**Results for crystals that contain tin: minimum direct gap, effective electron mass, volume per atom and effective hole mass**

Values of minimum direct gap, effective electron mass, volume per atom and effective hole mass were calculated for 12 crystals that contain tin using r2SCAN in VASP and are tabulated here.

```
crystal,minimum direct gap (eV),electron mass (mₑ),volume per atom (Å³),hole mass (mₑ)
Si3SnO8 (P2/m),3.9,0.45,8.81,1.34
MgSnTeSe (Ima2),0.5,0.27,28.63,0.27
Mg4ZnSnO6 (P-3m1),1.0,0.64,10.32,1.14
HfSnO4 (P4/mmm),1.6,0.26,10.80,0.90
BaAg2SnS4 (I222),1.3,0.31,25.38,0.46
NaYSn2O6 (P4/mmm),3.3,0.26,12.84,1.62
TiSnPb2O6 (R3m),3.1,1.01,13.09,0.77
Cs2CdSnBr2Cl4 (I4/mmm),2.7,0.30,33.45,0.53
KLiSnN2 (P-4m2),1.0,0.22,17.14,1.78
TiSn3Se2S6 (C2),0.5,0.47,23.77,0.61
HfSn3O8 (C2/m),2.7,0.30,12.23,1.56
Zn2Sn2As3P (C2),0.5,0.04,24.58,0.11
```

- Crystals with a larger effective hole mass tend to have a smaller volume per atom, though not without exception.
- One exception is KLiSnN2 compared with Mg4ZnSnO6. Its effective hole mass of 1.78 mₑ exceeds the 1.14 mₑ of Mg4ZnSnO6, while its volume per atom of 17.14 Å³ is larger than the 10.32 Å³ of Mg4ZnSnO6.
- Averaged over the 6 crystals that contain oxygen, the volume per atom is 11.35 Å³. For the rest of the table the mean is 25.49 Å³.
- At 33.45 Å³, the volume per atom of Cs2CdSnBr2Cl4 is the largest in the set. The volume per atom of Si3SnO8, 8.81 Å³, is the smallest.